The table lists the change in volume per atom and distance to the site's neighbours of 7 copper-doped crystals that contain tellurium, calculated with PET-OMAD-S in UPET.

```
crystal,crystal structure,defect,change in volume (%),mean distance to neighbours (Å)
PdTe2,Pa-3,"Cu-doped, cell of 24 atoms",-0.4,2.698
Ag2SnTe2Se,Cm,"Cu-doped, cell of 36 atoms",-1.2,2.524
Sn2TeS,R-3m,"Cu-doped, cell of 28 atoms",-1.9,2.750
ZnCdTe2,P3m1,"Cu-doped, cell of 36 atoms",-2.0,2.549
Mg2HgTe2Se,I-4m2,"Cu-doped, cell of 30 atoms",-2.3,2.553
Hg2TeSe,R3m,"Cu-doped, cell of 28 atoms",-2.8,2.483
MgCdTeS,R3m,"Cu-doped, cell of 28 atoms",-2.8,2.418
```

With 2.750 Å, Cu-doped Sn2TeS showed the largest distance to the site's neighbours of all entries. At the other end, the distance to the site's neighbours of Cu-doped MgCdTeS was 2.418 Å. When the crystals were compared pairwise, the one with the larger distance to the site's neighbours usually also had the larger change in volume per atom. Compared with Cu-doped Ag2SnTe2Se, Cu-doped Mg2HgTe2Se had a larger distance to the site's neighbours (2.553 Å against 2.524 Å) but a smaller change in volume per atom (-2.3 % against -1.2 %), contrary to the trend.